## Computed mean nearest-neighbour distance and electron affinity for a set of films that contain carbon

The table below lists the mean nearest-neighbour distance and electron affinity of 9 films that contain carbon, all calculated with LDA in CP2K.

```
crystal         crystal structure                    film  mean nearest-neighbour distance (Å)  electron affinity (eV)
CdCN2(10-10)                 R-3m                   6.1 Å                               1.4455                     5.0
RbC2N3(100)                     –   9 Å, N at the surface                               1.4768                     2.2
RbPC2N2(100)                    –   9 Å, P at the surface                               1.5511                     2.4
RbAsC2N2(100)                   –  9 Å, As at the surface                               1.5692                     2.4
Si5SnC6(10-10)               P31m                   9.5 Å                               1.8318                     4.2
Al2CS(11-20)                  R3m                   6.8 Å                               1.9256                     4.0
Ti2C(001)                   Fd-3m                   4.3 Å                               2.0608                     3.9
Si2Ge2SnC(100)               Imm2                   3.6 Å                               2.0998                     4.1
Mg2C(111)            antifluorite                   9.4 Å                               2.3337                     1.9
```

The electron affinity is largest for CdCN2(10-10) (5.0 eV) and smallest for Mg2C(111) (1.9 eV). No clear connection between the electron affinity and the mean nearest-neighbour distance emerges from these data. The 3 crystals that contain rubidium have a mean electron affinity of 2.3 eV, the others one of 3.9 eV.